Films with (0001) faces: surface energy and mean nearest-neighbour distance

This table holds calculated surface energy and mean nearest-neighbour distance for 10 films with (0001) faces. The method is PET-MAD-S 1.6, the program UPET 0.3.1.

```
crystal         crystal structure    film  surface energy (J/m²)  mean nearest-neighbour distance (Å)
Li3Bi(0001)              P6_3/mmc   4.2 Å                    0.4                                 2.68
Ti(0001)                      hcp   4.6 Å                    2.2                                 2.69
GeSb2Te4(0001)               R-3m  12.9 Å                    0.4                                 2.98
Rh(0001)                      hcp   8.8 Å                    2.3                                 2.65
Ti3Sn(0001)              P6_3/mmc   9.4 Å                    1.7                                 2.82
SiO2(0001)                 P3_221  14.7 Å                    2.5                                 1.59
WPb2(0001)                 P6_222   5.1 Å                    0.4                                 2.77
Ru3Mo(0001)              P6_3/mmc   6.5 Å                    2.7                                 2.60
Ag(0001)                      hcp   7.2 Å                    0.9                                 2.90
Cu3Sn(0001)              P6_3/mmc   8.4 Å                    1.1                                 2.60
```

The largest mean nearest-neighbour distance in the table belongs to GeSb2Te4(0001), 2.98 Å, the smallest to SiO2(0001), 1.59 Å. Mean nearest-neighbour distance and surface energy tend to move in opposite directions, a larger mean nearest-neighbour distance mostly paired with a lower surface energy. Exceptions exist. For Ti3Sn(0001), the mean nearest-neighbour distance is 2.82 Å and the surface energy 1.7 J/m², for Li3Bi(0001) they are 2.68 Å and 0.4 J/m², so the mean nearest-neighbour distance of Ti3Sn(0001) is larger while its surface energy is higher. Ti(0001) and Cu3Sn(0001) also run against the tendency, since the mean nearest-neighbour distance is larger for Ti(0001) (2.69 Å against 2.60 Å) but the surface energy of Ti(0001) (2.2 J/m²) is higher than that of Cu3Sn(0001) (1.1 J/m²). The mean nearest-neighbour distance hardly differs between Ti3Sn(0001) (2.82 Å) and WPb2(0001) (2.77 Å), while the surface energy does (1.7 J/m² against 0.4 J/m²).